**Crystals of space group Pnma that contain ruthenium and their mean nearest-neighbour distance and lattice parameter c**

The table below lists the mean nearest-neighbour distance and lattice parameter c of 10 crystals of space group Pnma that contain ruthenium, calculated with r2SCAN in VASP.

| crystal | mean nearest-neighbour distance (Å) | c (Å) |
|---|---|---|
| CaRuO3 | 2.0548 | 5.35 |
| SrRuO3 | 2.0857 | 5.57 |
| RuSi | 2.4377 | 6.33 |
| RuAs | 2.4527 | 6.33 |
| RuGe | 2.4956 | 6.46 |
| GaRu | 2.5194 | 6.49 |
| HfRuSi | 2.5497 | 7.26 |
| ZrRuSi | 2.5692 | 7.27 |
| Ru2Si | 2.4459 | 7.39 |
| Al2Ru | 2.5600 | 7.96 |

The lattice parameter c ranges from 5.35 Å for CaRuO3 to 7.96 Å for Al2Ru. On the whole, the mean nearest-neighbour distance follows the lattice parameter c, with a larger lattice parameter c usually accompanied by a larger mean nearest-neighbour distance. One case against the tendency: Ru2Si, with a larger lattice parameter c than GaRu (7.39 Å against 6.49 Å), has a mean nearest-neighbour distance of 2.4459 Å, which is smaller than the 2.5194 Å of GaRu.